Using UPET 0.3.1 at the PET-MAD-S 1.6 level, the elastic constant C44, mean nearest-neighbour distance and Poisson's ratio were obtained for 9 crystals that contain fluorine. They are listed below.

| crystal | C44 (GPa) | mean nearest-neighbour distance (Å) | Poisson's ratio |
|---|---|---|---|
| LaTeF (P6_3mc) | 10.09 | 2.76 | 0.325 |
| CsAgF2 (P4/mmm) | 5.40 | 2.74 | 0.411 |
| BaHF (half-Heusler) | 29.40 | 2.69 | 0.250 |
| Cs2CdPbF6 (Fm-3m) | 14.43 | 2.46 | 0.316 |
| HfNF (half-Heusler) | 37.93 | 2.22 | 0.352 |
| RbMg2TlF6 (P4/mmm) | 49.19 | 2.20 | 0.233 |
| K2PdF4 (P4/mmm) | 11.84 | 2.20 | 0.274 |
| KClF4 (I4/mcm) | 9.94 | 1.98 | 0.330 |
| HfGaN2F (P-6m2) | 10.13 | 1.96 | 0.400 |

The elastic constant C44 tends to fall as the Poisson's ratio rises. The tendency does not hold for HfNF and K2PdF4. Although HfNF has the higher Poisson's ratio of the two (0.352, 0.274), its elastic constant C44 of 37.93 GPa is higher than the 11.84 GPa of K2PdF4. Of all the entries, RbMg2TlF6 has the highest elastic constant C44, at 49.19 GPa. The lowest is that of CsAgF2, at 5.40 GPa.